### Computed values of effective hole mass, effective electron mass and minimum direct gap for crystals of space group Cm

For 15 crystals of space group Cm, the effective hole mass, effective electron mass and minimum direct gap were calculated with LDA, using SIESTA 5.4.2, and are given below. All crystals were taken in structures that had already been relaxed with PBEsol. The mean atomic mass was obtained from the formula of each crystal, not from the calculations.

| crystal | hole mass (mₑ) | electron mass (mₑ) | minimum direct gap (eV) | mean atomic mass (u) |
|---|---|---|---|---|
| Al2GaBN4 | 0.79 | 0.411 | 3.607 | 23.82 |
| AlGa2BN4 | 0.62 | 0.325 | 3.022 | 29.16 |
| Mg5ZnO6 | 2.45 | 0.323 | 2.972 | 23.57 |
| ZrTiO4 | 1.66 | 1.782 | 2.900 | 33.85 |
| Mg5CdO6 | 2.72 | 0.315 | 2.279 | 27.49 |
| YGa2BN4 | 1.40 | 0.229 | 1.611 | 36.90 |
| AlGaInN3 | 0.46 | 0.180 | 1.507 | 42.26 |
| Sc3Al2InN6 | 0.63 | 0.471 | 1.142 | 32.31 |
| YSc3GaN5 | 0.51 | 0.272 | 1.095 | 36.35 |
| YSc2Ga3N6 | 0.68 | 0.434 | 1.082 | 39.34 |
| MgZn6CdO8 | 0.52 | 0.164 | 0.919 | 41.06 |
| Al2GaIn2As5 | 0.10 | 0.041 | 0.546 | 72.79 |
| Ga5SbAs2P2 | 0.09 | 0.042 | 0.414 | 68.22 |
| ZnCd2HgS4 | 0.55 | 0.096 | 0.384 | 77.38 |
| Al2GaInSb4 | 0.07 | 0.031 | 0.354 | 90.69 |

In most cases, a larger effective hole mass went with a lower mean atomic mass. YGa2BN4 and AlGa2BN4 went against this. With an effective hole mass of 1.40 mₑ, YGa2BN4 exceeded AlGa2BN4, at 0.62 mₑ, yet the mean atomic mass of YGa2BN4 was 36.90 u and thus higher than the 29.16 u of AlGa2BN4. In the comparison of ZnCd2HgS4 with AlGaInN3, the tendency was broken as well. The effective hole mass of ZnCd2HgS4 was larger than that of AlGaInN3 (0.55 mₑ against 0.46 mₑ), but its mean atomic mass was higher (77.38 u against 42.26 u). Splitting the table into the 4 crystals that contain oxygen and the rest gave mean effective hole masses of 1.84 mₑ and 0.54 mₑ. Of the crystals in the table, Mg5CdO6 had the largest effective hole mass, at 2.72 mₑ, and Al2GaInSb4 the smallest, at 0.07 mₑ.